Calculated band gaps for crystals of space group F-43m that contain oxygen

The table gives calculated values of the band gaps for 13 crystals of space group F-43m that contain oxygen. The calculations were done in GPAW 26.7.0 with RPBE. Before these calculations, the crystal structures were relaxed with PBEsol, which is another method. The mean atomic mass in the table is not a result of the calculations. It follows directly from the formula of each crystal.

| crystal | mean atomic mass (u) | band gap (eV) |
|---|---|---|
| ZnFe5O8 | 33.76 | 0.0 |
| ZnCo5O8 | 34.86 | 0.4 |
| ZnFe4GeO8 | 34.96 | 0.0 |
| KCaZrNbO6 | 35.93 | 2.5 |
| KCaZrTaO6 | 44.73 | 2.8 |
| KCaZrBiO6 | 47.54 | 1.8 |
| BaSrTiSnO6 | 48.75 | 3.2 |
| NaLaTaFeO6 | 49.47 | 0.0 |
| BaSrZrSnO6 | 53.09 | 4.4 |
| NaLaTaRuO6 | 53.99 | 0.0 |
| BaNaZrBiO6 | 55.65 | 1.6 |
| BaSrFeBiO6 | 58.58 | 0.0 |
| BaSrHfSnO6 | 61.81 | 4.2 |

For this set of crystals, the band gap does not follow the mean atomic mass in any obvious way. The series BaSrTiSnO6 3.2 eV, BaSrZrSnO6 4.4 eV, BaSrHfSnO6 4.2 eV changes only one element, which moves down a group of the periodic table. The band gap does not change in a single direction along it.